## Films with (010) faces and their calculated mean nearest-neighbour distance and work function

This table gives the mean nearest-neighbour distance and work function of 12 films with (010) faces, as obtained from PBEsol calculations carried out in GPAW 26.7.0.

```
crystal,crystal structure,film,mean nearest-neighbour distance (Å),work function (eV)
NbAl6W(010),C2/m,9.7 Å,2.6558,4.441
Pt4Si3Ge3Sn2(010),–,"8 Å, Pt at the surface",2.4502,4.572
Pt3Se4S2(010),C2/m,5.6 Å,2.4061,5.487
Si3GeC2(010),Cc,5.1 Å,1.9438,5.096
WMo2(010),Cmmm,13.3 Å,2.6627,4.790
Pt2Te3Se(010),Cm,8.0 Å,2.5453,4.933
HfNiSiGe(010),P2_1/m,7.3 Å,2.3856,4.474
NbMo5(010),Cmmm,4.5 Å,2.5394,4.537
MoSi2C3(010),Imm2,4.8 Å,1.8212,5.351
Al3Cu(010),C2/m,5.6 Å,2.5879,4.417
TiTaAl2C4(010),C2/m,7.7 Å,2.0969,4.822
MgIn2Pb3(010),–,"10 Å, Mg at the surface",3.1237,3.719
```

Of all entries, Pt3Se4S2(010) shows the largest work function, at 5.487 eV, while MgIn2Pb3(010) shows the smallest work function, at 3.719 eV. In most cases, a larger work function goes together with a smaller mean nearest-neighbour distance.

The trend does not hold for Pt2Te3Se(010) and HfNiSiGe(010). Although Pt2Te3Se(010) has the larger work function of the two (4.933 eV against 4.474 eV), its mean nearest-neighbour distance is larger than that of HfNiSiGe(010) (2.5453 Å against 2.3856 Å). The work function hardly distinguishes WMo2(010) (4.790 eV) from TiTaAl2C4(010) (4.822 eV), but the mean nearest-neighbour distance does: 2.6627 Å against 2.0969 Å.